Calculated gap between filled and empty levels and outward shift of the neighbours of point defects in crystals that contain bromine

We calculated the gap between filled and empty levels and outward shift of the neighbours for 6 point defects in crystals that contain bromine with PBEsol in GPAW 26.7.0, and the results are listed below.

| crystal | crystal structure | defect | gap between filled and empty levels (eV) | mean outward shift of neighbours (Å) |
|---|---|---|---|---|
| CsK3IBr3 | Pm-3m | Cs vacancy, cell of 31 atoms | 0.00 | −0.014 |
| Bi2BrClO2 | – | Br-on-Cl antisite, sheet, cell of 24 atoms | 2.61 | −0.001 |
| Sr2H2BrCl | P4mm | Br-on-Cl antisite, cell of 24 atoms | 3.56 | 0.013 |
| Ge2PBr | – | Ge vacancy (5-fold site), sheet, cell of 31 atoms | 0.09 | 0.028 |
| Cs2IBr | I4/mmm | Br vacancy, −0.8% biaxial strain in the (001) plane, cell of 31 atoms | 0.17 | 0.042 |
| Sr3AsBr3 | Pm-3m | As vacancy, cell of 27 atoms | 0.00 | 0.067 |

The outward shift of the neighbours does not follow the gap between filled and empty levels in any clear way for these crystals. The outward shift of the neighbours runs from −0.014 Å for the Cs vacancy in CsK3IBr3 up to 0.067 Å for the As vacancy in Sr3AsBr3.